Calculated minimum direct gap, electron affinity and ionisation energy across films with (11-20) faces

Covered here: 16 films with (11-20) faces, each with its minimum direct gap, electron affinity and ionisation energy as calculated by r2SCAN in VASP. Relaxation of the structures had been done with PBEsol ahead of these runs.

| crystal | crystal structure | film | minimum direct gap (eV) | electron affinity (eV) | ionisation energy (eV) |
|---|---|---|---|---|---|
| Hg2SeS(11-20) | P3m1 | 8.5 Å | 1.15 | 4.59 | 5.7 |
| AlSb(11-20) | wurtzite | 6.5 Å | 1.04 | 4.55 | 5.2 |
| B3PN2(11-20) | P3m1 | 6.9 Å | 0.97 | 4.44 | 5.0 |
| Ge7C(11-20) | P3m1 | 3.8 Å | 0.59 | 4.40 | 4.9 |
| Zn3CdO4(11-20) | P3m1 | 4.9 Å | 1.69 | 4.38 | 6.1 |
| NaBiTe2(11-20) | R3m | 5.2 Å | 1.27 | 4.25 | 5.4 |
| NbSi2C3(11-20) | P3m1 | 6.3 Å | 0.23 | 4.09 | 4.3 |
| SnGeSiC(11-20) | P3m1 | 3.7 Å | 0.91 | 4.06 | 5.0 |
| VAlC2(11-20) | R3m | 9.8 Å | 0.95 | 3.79 | 4.7 |
| La2MgHfSO5(11-20) | – | 11 Å, S at the surface | 3.52 | 3.75 | 7.3 |
| AlGa2In2P5(11-20) | R3m | 4.0 Å | 2.36 | 3.64 | 5.8 |
| Cd2AsCl(11-20) | P3m1 | 4.4 Å | 2.42 | 3.62 | 5.7 |
| Al2BiAs(11-20) | R3m | 4.2 Å | 2.00 | 3.52 | 5.3 |
| Zn4TeS3(11-20) | P3m1 | 5.9 Å | 2.60 | 3.34 | 5.9 |
| Ga2AsN(11-20) | P3m1 | 3.6 Å | 2.37 | 3.16 | 5.5 |
| Y2ScAlO6(11-20) | – | 8 Å, O at the surface | 4.29 | 2.06 | 6.3 |

Sorting by electron affinity shows a tendency: the larger the electron affinity, the smaller the minimum direct gap, with some departures. Hg2SeS(11-20) and NbSi2C3(11-20) run against this tendency: Hg2SeS(11-20) has the larger electron affinity of the two (4.59 eV against 4.09 eV), yet its minimum direct gap is larger (1.15 eV against 0.23 eV). At 4.59 eV, the electron affinity of Hg2SeS(11-20) is the largest listed. Y2ScAlO6(11-20) sits at the other end with 2.06 eV.